For this exercise I calculated the degree of spin polarisation near the Fermi level, mean nearest-neighbour distance and density of 13 crystals of space group R-3m with PBEsol, running Quantum ESPRESSO 7.5, and collected the results in the table below.

| crystal | degree of spin polarisation (%) | mean nearest-neighbour distance (Å) | density (g/cm³) |
|---|---|---|---|
| TiOF | 97 | 2.0846 | 4.65 |
| TiNbO4 | 92 | 2.0979 | 5.87 |
| VAgTe2 | 91 | 2.8057 | 7.48 |
| CoCu5 | 66 | 2.3403 | 7.82 |
| FeNi3 | 68 | 2.4603 | 9.11 |
| CoCu3 | 52 | 2.4861 | 9.38 |
| Co5Cu3 | 71 | 2.4719 | 9.38 |
| CoAg | 75 | 2.6689 | 10.08 |
| Ti4FeCoIr2 | 43 | 2.6067 | 10.42 |
| Fe3Ni4Pt | 67 | 2.5221 | 10.87 |
| CoNi6Pt | 70 | 2.3735 | 11.29 |
| FeNi2Au | 64 | 2.4874 | 12.20 |
| MnFeCo3Pt3 | 43 | 2.6101 | 14.21 |

A higher degree of spin polarisation near the Fermi level tends to come with a lower density here, although the pattern is not strict. Not every pair fits. The density of CoNi6Pt is higher than that of CoCu3 (11.29 g/cm³ against 9.38 g/cm³), although the degree of spin polarisation near the Fermi level of CoNi6Pt is higher (70 % against 52 %). The 7 crystals that contain cobalt have a mean degree of spin polarisation near the Fermi level of 60 %. For the others the mean is 80 %.